Listed below are the elastic constant C11, lattice parameter c, minimum optical phonon frequency and elastic constant C33 of 6 crystals of space group P-62m that contain sulfur. All values were calculated at the PET-OMat-S level, with UPET used throughout.

| crystal | C11 (GPa) | c (Å) | min. optical phonon at Γ (cm⁻¹) | C33 (GPa) |
|---|---|---|---|---|
| Hf3As2S3 | 221.34 | 3.734 | 78 | 142 |
| Hf3P2S3 | 231.58 | 3.600 | 64 | 152 |
| Lu3Sc5S | 84.25 | 3.545 | 60 | 83 |
| Ti3P2S3 | 218.62 | 3.409 | 42 | 125 |
| K5AgS3 | 32.34 | 4.775 | 37 | 25 |
| Zr3P2S3 | 217.30 | 3.636 | 36 | 131 |

Of all entries, Hf3As2S3 has the highest minimum optical phonon frequency and Zr3P2S3 the lowest, with 78 cm⁻¹ and 36 cm⁻¹ respectively. A higher minimum optical phonon frequency is, in most cases, accompanied by a higher elastic constant C11. Not every pair fits. For Hf3As2S3 the minimum optical phonon frequency is 78 cm⁻¹ and the elastic constant C11 is 221.34 GPa. For Hf3P2S3 they are 64 cm⁻¹ and 231.58 GPa. The elastic constant C11 of Hf3As2S3 is lower, although its minimum optical phonon frequency is higher. The series Ti3P2S3 42 cm⁻¹, Zr3P2S3 36 cm⁻¹, Hf3P2S3 64 cm⁻¹, where one element is successively replaced by the one below it in the same group, shows no steady trend in the minimum optical phonon frequency.